## A comparison of formation energy and volume per atom across crystals that contain aluminium

Calculations with HSE06, performed in VASP 6.6.1, provide the formation energy and volume per atom of the 16 crystals that contain aluminium gathered in the following table.

```
crystal               formation energy (eV/atom)  volume per atom (Å³)
Sc3Al3WO12 (R3)                          -3.1083                10.434
Al2PtIr (Heusler)                        -1.0408                13.905
Al3Ga5P4N4 (P1)                          -0.5447                15.133
AlHgNO (Pmma)                            -1.1053                15.922
Nb6AlGa (Pm-3)                           -0.2616                17.028
AlAs (NiAs type)                         -0.3331                17.958
LiAlS2 (I-42d)                           -1.4089                19.729
Mg2AlCuS4 (I-42m)                        -1.2518                20.543
AlAuSeS (I2_12_12_1)                     -0.6449                22.426
Na2AlGaS4 (I-4)                          -1.2022                22.841
LaAlSe3 (R-3c)                           -1.5106                23.700
Zn4AlGaAg2Se8 (Amm2)                     -0.7665                23.978
AlGa2Cd3As3Se3 (Cm)                      -0.6028                25.578
AlGaCu2Te4 (I-4)                         -0.4703                27.616
Li2AlGaTe4 (Pc)                          -0.8051                29.934
Na2AlGaTe4 (Pc)                          -0.7654                34.115
```

The volume per atom does not follow the formation energy in any recognizable way across these crystals. If we separate the 3 crystals that contain tellurium from the rest, their mean volume per atom is 30.555 Å³, against 19.167 Å³ for the others. A similar formation energy does not guarantee a similar volume per atom. For Zn4AlGaAg2Se8 and Na2AlGaTe4, the formation energies are -0.7665 eV/atom and -0.7654 eV/atom, while the volumes per atom are 23.978 Å³ and 34.115 Å³. The calculations leave open whether all of these crystals can be made. Several exist, so far, only on paper.